## Results for crystals that contain cobalt: net spin moment per atom, degree of spin polarisation near the Fermi level and density of states near the Fermi level

I've put the net spin moment per atom, degree of spin polarisation near the Fermi level and density of states near the Fermi level of 11 crystals that contain cobalt into the table below. The figures come from PBEsol calculations run in VASP 6.6.1. Bear in mind that the structures were relaxed with a different method, PBE, before these runs.

| crystal | structure | net moment per atom (μB) | degree of spin polarisation (%) | DOS within 0.2 eV of the Fermi level (states/eV per atom) |
|---|---|---|---|---|
| SrCo2SeC | I4mm | 0.070 | 3 | 0.740 |
| MnFe4Co3 | Cmmm | 2.201 | 6 | 0.647 |
| MnFe4Co2 | Fmm2 | 1.997 | 8 | 1.046 |
| Mn3CoN | R3m | 0.778 | 14 | 1.494 |
| MnFe6Co | P4/mmm | 2.057 | 28 | 0.923 |
| ScTaFeCo | P4mm | 0.248 | 46 | 0.668 |
| InCoNi | P6_3/mmc | 0.293 | 47 | 1.291 |
| Co3Cu2Pt3 | R3m | 0.766 | 51 | 0.795 |
| Fe3CoNi2 | Pmmm | 1.766 | 60 | 0.899 |
| Fe4CoNi | Amm2 | 2.170 | 66 | 0.955 |
| Fe4Co3Pd | Cmmm | 2.128 | 71 | 1.021 |

As far as this table goes, knowing the density of states near the Fermi level of a crystal tells you little about its degree of spin polarisation near the Fermi level. Of all the crystals here, Mn3CoN has the highest density of states near the Fermi level (1.494 states/eV per atom) and MnFe4Co3 the lowest (0.647 states/eV per atom).